Minimum optical phonon frequency and density of states near the Fermi level of crystals that contain mercury

All 11 crystals that contain mercury in the table were run with PBE in VASP 6.6.1, and the columns give minimum optical phonon frequency and density of states near the Fermi level.

| crystal | min. optical phonon at Γ (cm⁻¹) | DOS within 0.2 eV of the Fermi level (states/eV per atom) |
|---|---|---|
| LiMgHg (half-Heusler) | 120 | 0.5 |
| Li2MgHg (Heusler) | 118 | 0.3 |
| AlInHg (half-Heusler) | 109 | 0.4 |
| CdFe2Hg (Heusler) | 101 | 1.8 |
| HgPd2Pt (C2/m) | 78 | 1.0 |
| Ag3Hg (Cu3Au type) | 75 | 0.3 |
| LaHg2 (P6/mmm) | 41 | 0.8 |
| AuHg2Bi (F-43m) | 40 | 0.5 |
| HgSiBiN (P3m1) | 33 | 0.2 |
| CsHg4As3 (P4/mmm) | 16 | 0.4 |
| HgPdPb4 (I422) | 14 | 0.4 |

Minimum optical phonon frequency and density of states near the Fermi level show no clear relation here.